# Crystals that contain platinum, formation energy and mean nearest-neighbour distance

Calculated values of the formation energy and mean nearest-neighbour distance follow for 8 crystals that contain platinum. The method is r2SCAN+rVV10, and the program is VASP 6.6.1. Mean atomic masses are obtained from the formulas, independently of any calculation.

```
crystal       structure  mean atomic mass (u)  formation energy (eV/atom)  mean nearest-neighbour distance (Å)
TiPt3        Cu3Au type                 158.3                     −0.9216                               2.7685
HfPtSe4            C2/m                 114.9                     −0.9103                               2.5672
ZrPtSe4            C2/m                 100.4                     −0.9057                               2.5762
PtSi               Pnma                 111.6                     −0.6953                               2.4181
PtWS4              P2/m                  84.5                     −0.4452                               2.4009
Pt2MoTe3Se3        P3m1                 122.9                     −0.3191                               2.6026
PtWSe4             P2/m                 115.8                     −0.2569                               2.5298
PtB            P6_3/mmc                 102.9                      0.1979                               1.9767
```

Highest value of mean nearest-neighbour distance: TiPt3, 2.7685 Å. Lowest value: PtB, 1.9767 Å. The mean nearest-neighbour distance and the mean atomic mass tend to rise together. An exception: ZrPtSe4, with a larger mean nearest-neighbour distance than PtSi (2.5762 Å against 2.4181 Å), has a mean atomic mass of 100.4 u, which is lower than the 111.6 u of PtSi.